**Crystals that contain lutetium and their calculated minimum direct gap and effective hole mass**

The table below lists the minimum direct gap and effective hole mass of 12 crystals that contain lutetium, all calculated with PBE in VASP.

| crystal | minimum direct gap (eV) | hole mass (mₑ) |
|---|---|---|
| LaLu2YO6 (P-3m1) | 3.2 | 1.219 |
| LuAlCdC2 (P-4m2) | 1.2 | 0.635 |
| SrLuGaO4 (I4mm) | 3.8 | 1.496 |
| LaLuY2O6 (P3m1) | 4.2 | 1.216 |
| LaLu2YO6 (Pm) | 3.5 | 1.112 |
| La2LuAl3O9 (Cmmm) | 3.6 | 0.870 |
| LuBiO3 (P3m1) | 2.0 | 0.526 |
| LuTlO2 (R-3m) | 1.4 | 0.553 |
| LaLuSc2O6 (P4/mmm) | 2.7 | 0.682 |
| LaLuAl2O6 (R32) | 5.0 | 0.943 |
| LaLuO3 (P-3m1) | 3.4 | 3.785 |
| Lu2AlGa2N5 (I4mm) | 0.6 | 0.354 |

Of all the crystals in the table, LaLuAl2O6 has the largest minimum direct gap, 5.0 eV, and Lu2AlGa2N5 the smallest, 0.6 eV. If we compare two crystals, the one with the larger effective hole mass will in most cases also have the larger minimum direct gap. LaLuO3 and LaLuAl2O6 go against this. Although LaLuO3 has the larger effective hole mass of the two (3.785 mₑ and 0.943 mₑ), its minimum direct gap of 3.4 eV is smaller than the 5.0 eV of LaLuAl2O6. If we take the 7 crystals that contain lanthanum, their minimum direct gap averages 3.7 eV. For the rest of the table the average is 1.8 eV.